Films with (001) faces: computed band gap and mean nearest-neighbour distance

Listed are 16 films with (001) faces with their band gap and mean nearest-neighbour distance, all calculated with r2SCAN+D3(BJ)-ATM as implemented in the unnamed code.

| crystal | crystal structure | film | band gap (eV) | mean nearest-neighbour distance (Å) |
|---|---|---|---|---|
| HfN(001) | rock salt | 9.1 Å | 0.00 | 2.18 |
| HfTiN2(001) | Pmmn | 5.3 Å | 0.00 | 2.13 |
| BeAu(001) | P2_13 | 11.6 Å | 0.00 | 2.39 |
| YSc2N3(001) | Cmcm | 9.3 Å | 0.61 | 2.20 |
| Cs2O(001) | Pnnm | 10.5 Å | 0.67 | 2.82 |
| LaBiO4(001) | C2/c | 6.2 Å | 1.25 | 2.13 |
| ScVO4(001) | I4_1/a | 10.6 Å | 2.78 | 1.78 |
| SiGeN2O(001) | P2_1 | 4.8 Å | 2.91 | 1.70 |
| NbGaO4(001) | P2/c | 12.4 Å | 3.12 | 1.89 |
| SiO2(001) | P4_2/mnm | 8.1 Å | 3.47 | 1.69 |
| LaScO3(001) | Pnma | 5.6 Å | 3.94 | 2.09 |
| TaAlO4(001) | C2/m | 18.4 Å | 4.35 | 1.86 |
| ThGeO4(001) | I4_1/a | 11.5 Å | 4.54 | 1.86 |
| ZrSiO4(001) | – | 13 Å, O at the surface | 4.58 | 1.73 |
| Li2TiF6(001) | P4_2/mnm | 13.6 Å | 5.15 | 1.89 |
| CaSO4(001) | Cmcm | 10.5 Å | 6.35 | 1.62 |

The band gap tends to run against the mean nearest-neighbour distance: a larger mean nearest-neighbour distance usually comes with a smaller band gap. The tendency does not hold for Li2TiF6(001) and SiGeN2O(001). With a larger mean nearest-neighbour distance (1.89 Å against 1.70 Å), Li2TiF6(001) still has a larger band gap (5.15 eV against 2.91 eV). The mean nearest-neighbour distances span 1.62 Å (CaSO4(001)) to 2.82 Å (Cs2O(001)). With mean nearest-neighbour distances of 2.13 Å and 2.09 Å, HfTiN2(001) and LaScO3(001) are almost alike in mean nearest-neighbour distance, yet their band gaps differ clearly: 0.00 eV against 3.94 eV.